# Calculated Poisson's ratio and Young's modulus for crystals that contain iron

Here are 18 crystals that contain iron, each with its Poisson's ratio and Young's modulus as calculated by SevenNet-0. The calculations were run in SevenNet 0.13.0.

```
crystal      structure  Poisson's ratio  Young's modulus (GPa)
MnFe3Co2         P-3m1            0.221                 140.60
FePd              R-3m            0.303                 129.05
ScFeSb2O6          R3m            0.342                  64.86
Fe2CoPt           Pmmm            0.344                 138.23
Fe3Ni2Pt          Cmmm            0.349                 143.41
FeNi2Pt           P2/m            0.353                 152.88
ZnCrAlFe          P4mm            0.354                  99.71
MnFe3Ni12       P4/mmm            0.354                 154.00
Fe2CoNi2Pt3       Pmm2            0.356                 135.47
MnIn4FeO8        F-43m            0.356                 109.95
Fe2CoNi5          Pmmm            0.360                 141.74
Fe2Ni2AuPt3       Pmm2            0.366                 141.86
FeNi2Pt           R-3m            0.372                 181.37
LuFeAg2O4         C2/m            0.374                  88.53
FeNi6Pt         P4/mmm            0.376                 157.84
ZnCrFeHg          P4mm            0.377                  87.05
Mn2FeIr        Heusler            0.399                 118.76
Ti2FeNiO6           R3            0.403                  76.55
```

Among these crystals, no consistent link between the Poisson's ratio and the Young's modulus stands out. Of all the crystals in the table, Ti2FeNiO6 has the highest Poisson's ratio, at 0.403, and MnFe3Co2 has the lowest, at 0.221.